Using MACE 0.3.16 with MACE-MPA-0, mean nearest-neighbour distance and surface energy were calculated for 9 films that contain cobalt. The table gives the results.

| crystal | crystal structure | film | mean nearest-neighbour distance (Å) | surface energy (J/m²) |
|---|---|---|---|---|
| CdCoAs(100) | P4/nmm | 10.0 Å | 2.4674 | 0.6 |
| CoAs(010) | Pnma | 7.0 Å | 2.2703 | 1.2 |
| CoIrSiGe(100) | P2_1 | 18.8 Å | 2.3905 | 1.2 |
| CoSn(10-10) | P6/mmm | 7.5 Å | 2.5405 | 1.3 |
| CoNi4Si10(001) | C2/m | 8.1 Å | 2.3185 | 1.4 |
| Al2CoAg(110) | P4/mmm | 4.1 Å | 2.5516 | 1.4 |
| CoGe(100) | C2/m | 11.4 Å | 2.3789 | 1.7 |
| CoP(100) | Pnma | 12.5 Å | 2.2004 | 2.1 |
| CoRu(110) | P4/mmm | 3.6 Å | 2.4205 | 2.3 |

Between CoP(100) (2.2004 Å) and Al2CoAg(110) (2.5516 Å) lies the whole spread of mean nearest-neighbour distance in this table. Here the surface energy gives no useful hint about the mean nearest-neighbour distance.